Screening of crystals of space group Pm-3m that contain chlorine by density, lattice parameter a and formation energy

For this screening we calculated the density, lattice parameter a and formation energy of 7 crystals of space group Pm-3m that contain chlorine using PET-OMat-S+D3(BJ) as implemented in UPET, and the results are collected in the table. Unlike the other columns, the mean atomic mass is taken straight from the formula.

```
crystal   density (g/cm³)  a (Å)  formation energy (eV/atom)  mean atomic mass (u)
Ca3PCl3              2.39  5.637                     -2.2335                  36.8
Ca3AsCl3             2.70  5.705                     -2.2098                  43.1
Sr3NCl3              3.45  5.693                     -2.0039                  54.7
Sr3PCl3              3.10  5.984                     -2.2454                  57.2
Ca3BiCl3             3.40  5.970                     -1.9585                  62.2
Sr3AsCl3             3.33  6.050                     -2.2329                  63.4
Sr3SbCl3             3.35  6.243                     -2.1057                  70.1
```

At the top of the range, the formation energy of Ca3BiCl3 is highest, at -1.9585 eV/atom. At the bottom sits Sr3PCl3, with -2.2454 eV/atom. The formation energy and the density follow each other fairly well. A higher formation energy usually means a higher density. Compare Ca3PCl3 with Sr3PCl3: the formation energy is higher for Ca3PCl3 (-2.2335 eV/atom against -2.2454 eV/atom), while the density is lower (2.39 g/cm³ against 3.10 g/cm³).